**Calculated minimum optical phonon frequency and density of crystals of three elements**

The table lists minimum optical phonon frequency and density for 12 crystals of three elements. All values were calculated with MACE-MPA-0 in MACE.

```
crystal   structure  min. optical phonon at Γ (cm⁻¹)  density (g/cm³)
LaScO3         Pnma                               89              5.7
TaSO           Cmmm                               33              8.2
RuBiO3          R3m                               80              8.8
Pd4SiGe         P-6                               39              9.7
MnNiF6          R-3                              117              3.9
YZnNi4         Cmmm                               95              7.6
Li4TiNb3      Im-3m                               16              4.9
CaLiPb2       F-43m                               60              6.6
Nb2SeS        P-6m2                              122              7.4
Fe2Ni9Pt       Cmmm                               90             10.0
CdSiAs2       I-42d                               45              4.9
AlCu2Ag       F-43m                              118              7.7
```

- Density ranges from 3.9 g/cm³ for MnNiF6 up to 10.0 g/cm³ for Fe2Ni9Pt.
- Sorting the table by minimum optical phonon frequency leaves the density without any clear pattern.
- LaScO3 and Fe2Ni9Pt match closely in minimum optical phonon frequency (89 cm⁻¹, 90 cm⁻¹) and still differ clearly in density (5.7 g/cm³, 10.0 g/cm³).